**Results for sheets that contain iodine: layer spacing, band gap, energy above the bulk and ionisation energy**

For 7 sheets that contain iodine we calculated the layer spacing, band gap, energy above the bulk and ionisation energy with rVV10 in the unnamed plane-wave code, and the results are in the table below.

| crystal | form | layer spacing (Å) | band gap (eV) | energy above the bulk (J/m²) | ionisation energy (eV) |
|---|---|---|---|---|---|
| ThTe2I2 | 2 layers | 7.229 | 0.925 | 0.31 | 5.528 |
| GeSnI2Br2 | 3 layers | 6.652 | 1.589 | 0.27 | 6.042 |
| Ge3SnI8 | 3 layers | 6.964 | 1.738 | 0.27 | 5.834 |
| InBiI2Br4 | 3 layers | 6.561 | 1.901 | 0.25 | 6.681 |
| GePbI2Br2 | 2 layers | 6.653 | 1.952 | 0.26 | 6.407 |
| ZnI2 | 3 layers | 6.223 | 2.134 | 0.28 | 5.998 |
| MgI2 | 3 layers | 6.833 | 3.423 | 0.26 | 6.463 |

There is a rough trend that the energy above the bulk is lower where the ionisation energy is higher. ZnI2 and Ge3SnI8 go the other way. Although the ionisation energy of ZnI2 (5.998 eV) is higher than that of Ge3SnI8 (5.834 eV), the energy above the bulk of ZnI2 (0.28 J/m²) is higher than that of Ge3SnI8 (0.27 J/m²).